Calculated values of volume per atom, effective electron mass and minimum direct gap for crystals that contain oxygen

The following table collects the calculated volume per atom, effective electron mass and minimum direct gap of 14 crystals that contain oxygen. The calculations were carried out in the unnamed plane-wave code at the r2SCAN+D3(BJ)-ATM level.

| crystal | structure | volume per atom (Å³) | electron mass (mₑ) | minimum direct gap (eV) |
|---|---|---|---|---|
| LiSiNO | Pca2_1 | 9.652 | 0.50 | 6.39 |
| TaIrO4 | P2_1/c | 10.216 | 0.84 | 1.08 |
| ZnAlNO | Pca2_1 | 10.938 | 0.31 | 2.78 |
| YTaSi2O8 | I-4m2 | 10.954 | 2.09 | 4.07 |
| MgHfSi2O7 | C2 | 11.360 | 0.73 | 5.55 |
| Si2CO6 | C222 | 11.450 | 0.54 | 6.84 |
| LuYV2O8 | I-4 | 11.477 | 2.67 | 3.06 |
| KSi2BO6 | P2_12_12_1 | 12.089 | 0.52 | 6.30 |
| In2O3 | Pbca | 12.461 | 0.18 | 1.74 |
| Ge2CO6 | C222 | 12.936 | 0.48 | 4.32 |
| GaInAg2O4 | C2/m | 13.230 | 0.32 | 1.30 |
| LaSc2BiO6 | R3 | 13.420 | 0.67 | 3.41 |
| CdMoTeO6 | P-42_1m | 13.956 | 1.66 | 3.59 |
| ZnSn3O4 | Pmm2 | 17.177 | 0.48 | 1.98 |

The largest volume per atom in the table belongs to ZnSn3O4, with 17.177 Å³, and the smallest to LiSiNO, with 9.652 Å³. A relation between the minimum direct gap and the volume per atom is not apparent from these data. The 5 crystals that contain silicon have a mean volume per atom of 11.101 Å³. For the remaining crystals the mean is 12.868 Å³.